The density of states near the Fermi level, distance to the site's neighbours and change in volume per atom of point defects in crystals that contain silicon

Listed below are 14 point defects in crystals that contain silicon together with their density of states near the Fermi level, distance to the site's neighbours and change in volume per atom, as calculated with PBEsol using the unnamed plane-wave code.

| crystal | crystal structure | defect | DOS within 0.4 eV of the Fermi level (states/eV per atom) | mean distance to neighbours (Å) | change in volume (%) |
|---|---|---|---|---|---|
| Ti10Si3Ge3 | P-62m | Ga-doped, cell of 32 atoms | 0.712 | 2.74 | 0.525 |
| ZrNi2Si2 | I4/mmm | 5.56% Ga | 0.616 | 2.33 | 0.467 |
| TiSi | Cmmm | W-doped, cell of 32 atoms | 0.601 | 2.72 | 0.050 |
| LaMnSi2 | Cmcm | Gd-doped, −1% biaxial strain in the (010) plane, cell of 32 atoms | 0.510 | 3.14 | -0.569 |
| Ti2Si3Ge | C2 | Ga-doped, cell of 36 atoms | 0.379 | 2.68 | 0.127 |
| NiSi | P2_13 | 12.5% Sn | 0.379 | 2.56 | 5.701 |
| WMoSi4C6 | P3m1 | Bi-doped, cell of 48 atoms | 0.338 | 2.20 | 2.376 |
| Ni7PdSi4Ge4 | Pm | 12.5% Pb | 0.313 | 2.65 | 2.520 |
| PtSi | Pnma | 6.25% Zr | 0.294 | 2.75 | 1.293 |
| Ni3IrSi4 | Pm | 12.5% Al | 0.288 | 2.52 | 0.510 |
| NiPt3Si4 | P2_1/m | 12.5% Cu | 0.269 | 2.55 | -0.922 |
| PdPt3Si4 | Pm | Fe-doped, cell of 32 atoms | 0.255 | 2.56 | -1.531 |
| Si5Sn | P-3m1 | 10% P | 0.157 | 2.33 | -0.956 |
| W2MoSi5Ge | Cm | Pb-doped, cell of 36 atoms | 0.155 | 2.74 | 2.036 |

Among these crystals, Ga-doped Ti10Si3Ge3 has the highest density of states near the Fermi level, at 0.712 states/eV per atom, and Pb-doped W2MoSi5Ge the lowest, at 0.155 states/eV per atom. The values in the table reveal no clear connection between distance to the site's neighbours and density of states near the Fermi level.